For 8 crystals of two elements, the volume per atom and density of states near the Fermi level listed here were calculated with RPBE, using Quantum ESPRESSO. Only the mean atomic mass was not calculated, since it follows directly from the formula.

```
crystal    structure  mean atomic mass (u)  volume per atom (Å³)  DOS within 0.2 eV of the Fermi level (states/eV per atom)
HfBe5         P6/mmm                  37.3                10.433                                                        0.2
WC           WC type                  97.9                10.631                                                        0.1
NiSi2       fluorite                  38.3                13.657                                                        0.3
WSi          WC type                 106.0                15.201                                                        0.3
WGe          WC type                 128.2                16.361                                                        0.3
TaW             Cmmm                 182.4                17.267                                                        0.8
PdSb       NiAs type                 114.1                21.683                                                        0.5
PdSb     zinc blende                 114.1                27.993                                                        0.8
```

As a rule, the density of states near the Fermi level tends to be higher where the volume per atom is larger. For WC, the volume per atom of 10.631 Å³ exceeds the 10.433 Å³ of HfBe5, yet its density of states near the Fermi level is lower, 0.1 states/eV per atom against 0.2 states/eV per atom, contrary to the trend.